Effective electron mass and minimum direct gap of crystals of three elements

Below are the effective electron mass and minimum direct gap of 12 crystals of three elements. The calculations used r2SCAN+D3(BJ) as implemented in GPAW. These calculations start from structures relaxed with PBE. The mean atomic mass is not a calculated result. It follows directly from the formula.

| crystal | electron mass (mₑ) | mean atomic mass (u) | minimum direct gap (eV) |
|---|---|---|---|
| ZnPbCl6 (R-3) | 0.6 | 61 | 1.043 |
| ZnGeCl6 (R-3) | 0.6 | 44 | 1.745 |
| SiGeO4 (C2) | 0.6 | 27 | 4.911 |
| K2SiF6 (Fm-3m) | 0.6 | 24 | 8.153 |
| ZnSnCl6 (R-3) | 0.6 | 50 | 2.157 |
| ZnSiCl6 (R-3) | 0.6 | 38 | 2.711 |
| Si2CO6 (C222) | 0.5 | 18 | 6.728 |
| Cs3RbF4 (Cmmm) | 0.4 | 70 | 5.927 |
| KNaO (half-Heusler) | 0.4 | 26 | 2.371 |
| K2CuAs (Cmcm) | 0.3 | 54 | 1.493 |
| K6HgTe4 (P6_3mc) | 0.3 | 86 | 1.672 |
| BaLiBi (P-62m) | 0.2 | 118 | 0.913 |

There is a tendency for the minimum direct gap to be smaller when the mean atomic mass is higher. Cs3RbF4 and ZnGeCl6 run counter to this tendency. The mean atomic mass of Cs3RbF4 (70 u) exceeds that of ZnGeCl6 (44 u), whereas the minimum direct gap of Cs3RbF4 (5.927 eV) is larger than that of ZnGeCl6 (1.745 eV). Replacing one element down its group does not move the minimum direct gap consistently: ZnSiCl6 2.711 eV, ZnGeCl6 1.745 eV, ZnSnCl6 2.157 eV, ZnPbCl6 1.043 eV.